Crystals of two elements: densities of states near the Fermi level

We run PBEsol calculations in VASP 6.6.1 on 11 crystals of two elements and collect their densities of states near the Fermi level in the table below. Before these calculations, we relax the crystal structures with a different method, PBE. The formula alone fixes the mean atomic mass, so that column needs no calculation.

| crystal | structure | DOS within 0.2 eV of the Fermi level (states/eV per atom) | mean atomic mass (u) |
|---|---|---|---|
| TiCu | CsCl type | 1.92 | 55.7 |
| Tl2Ru | I4_1/amd | 0.67 | 169.9 |
| Rb5Hg3 | P3m1 | 0.66 | 128.6 |
| Ca2P | R-3m | 0.62 | 37.0 |
| TiAl4 | R-3m | 0.59 | 31.2 |
| Sr2Pb3 | P4/mbm | 0.58 | 159.4 |
| PtBi2 | P31m | 0.41 | 204.3 |
| TaSi2 | P6_222 | 0.37 | 79.0 |
| Al3Ni2 | P-3m1 | 0.27 | 39.7 |
| LuBi | rock salt | 0.15 | 192.0 |
| NbN | WC type | 0.12 | 53.5 |

In this table, density of states near the Fermi level and mean atomic mass don't track each other in any clear way. If we scan the density of states near the Fermi level column, TiCu comes out on top and NbN ends up at the bottom.